# The volume per atom, net spin moment per atom and formation energy of crystals of space group P-6m2

Below, the volume per atom, net spin moment per atom and formation energy of 11 crystals of space group P-6m2 are shown. These values were obtained from PBE+U calculations in VASP.

| crystal | volume per atom (Å³) | net moment per atom (μB) | formation energy (eV/atom) |
|---|---|---|---|
| Eu5Zn5In | 27.4 | 3.3 | -0.274 |
| Eu4Cd13Au9 | 24.4 | 1.1 | -0.406 |
| Eu4Zn3Si5 | 23.0 | 0.0 | -0.435 |
| Eu4Au9Pd13 | 20.6 | 1.1 | -0.288 |
| Gd4Zn3Si5 | 20.0 | 2.4 | -0.623 |
| GdPd6As4 | 17.4 | 0.0 | -0.562 |
| EuGa3Ru6Ge | 16.3 | 0.6 | -0.034 |
| EuRh6Ge4 | 16.1 | 0.6 | -0.649 |
| EuRh6Si4 | 14.9 | 0.6 | -0.885 |
| GdNi6As4 | 14.1 | 0.6 | -0.463 |
| BaSr3Mn4O12 | 12.4 | 0.0 | -2.492 |

The formation energy ranges from -2.492 eV/atom for BaSr3Mn4O12 to -0.034 eV/atom for EuGa3Ru6Ge. When the crystals are compared, a higher formation energy is usually matched by a larger volume per atom. Against this tendency, the volume per atom of EuGa3Ru6Ge (16.3 Å³) is smaller than that of Eu4Zn3Si5 (23.0 Å³), although EuGa3Ru6Ge has a higher formation energy (-0.034 eV/atom against -0.435 eV/atom). GdNi6As4 and Gd4Zn3Si5 form a further exception. Formation energy: -0.463 eV/atom for GdNi6As4, -0.623 eV/atom for Gd4Zn3Si5. So the higher formation energy belongs to GdNi6As4. Volume per atom: 14.1 Å³ for GdNi6As4, 20.0 Å³ for Gd4Zn3Si5. Against the tendency, the volume per atom of GdNi6As4 is smaller. The crystals that contain europium number 7. A mean formation energy of -0.424 eV/atom is found for them, against -1.035 eV/atom for the rest.